### Crystals of space group C2/m: mean nearest-neighbour distances

Calculations with GFN1-xTB in tblite 0.8.0 supply the mean nearest-neighbour distances of 6 crystals of space group C2/m, and these values make up the table below. The mean atomic mass requires no calculation of the kind described above, since it is fixed by the formula.

| crystal | mean atomic mass (u) | mean nearest-neighbour distance (Å) |
|---|---|---|
| TaW7 | 183.5 | 2.76 |
| Si2Sn | 58.3 | 2.44 |
| ZrTi4N5 | 35.3 | 2.03 |
| Ti2CN | 30.4 | 2.10 |
| Ga2O3 | 37.5 | 1.88 |
| SiGe2Sn | 73.0 | 2.48 |

- A higher mean atomic mass is generally accompanied by a larger mean nearest-neighbour distance in this table.
- Consider, as a counterexample, Ga2O3 and Ti2CN. The mean atomic mass is 37.5 u for Ga2O3 and 30.4 u for Ti2CN, whereas the mean nearest-neighbour distance is 1.88 Å and 2.10 Å, so the mean nearest-neighbour distance of Ga2O3 is smaller despite its higher mean atomic mass.
- Of the crystals in the table, TaW7 has the largest mean nearest-neighbour distance, at 2.76 Å, and Ga2O3 the smallest, at 1.88 Å.